Calculated change in volume per atom and distance to the site's neighbours of point defects in crystals that contain gallium

All of the numbers in the following table come from calculations with LDA, run in GPAW 26.7.0. They give the change in volume per atom and distance to the site's neighbours of 14 point defects in crystals that contain gallium.

```
crystal      crystal structure                      defect  change in volume (%)  mean distance to neighbours (Å)
GaP                zinc blende  As-doped, cell of 32 atoms                 0.629                            2.415
AlGaIn2O6                P-6m2                     16.7% F                 5.637                            1.953
GaInAs2                  P-4m2  Si-doped, cell of 32 atoms                -0.390                            2.454
Ga2TeSe                 P6_3mc  As-doped, cell of 32 atoms                -1.495                            2.434
Ga5SbAs4                   R3m  Ge-doped, cell of 30 atoms                -0.536                            2.409
GaN                zinc blende  Se-doped, cell of 32 atoms                 5.088                            2.366
Ga3AlN4                  P-43m   B-doped, cell of 32 atoms                -3.199                            1.630
GaAs                      Pa-3                    6.25% Te                 1.987                            2.699
GaAlAs2                   P3m1  Pb-doped, cell of 48 atoms                 1.826                            2.681
AlGa4Sb5                   R3m  As-doped, cell of 30 atoms                -1.340                            2.485
GaInSb2                   P3m1                      25% Si                 0.258                            2.643
AgGaS2                   I-42d                      25% In                 2.894                            2.439
Ga5InSb3As3               P3m1  Ge-doped, cell of 36 atoms                -1.349                            2.417
Al4GaP5                    I-4  Se-doped, cell of 30 atoms                 0.331                            2.498
```

If we sort the table by change in volume per atom, AlGaIn2O6 with 16.7% F comes out on top with 5.637 %, and B-doped Ga3AlN4 sits at the bottom with -3.199 %. If we compare the distance to the site's neighbours with the change in volume per atom, no clear pattern appears in these data.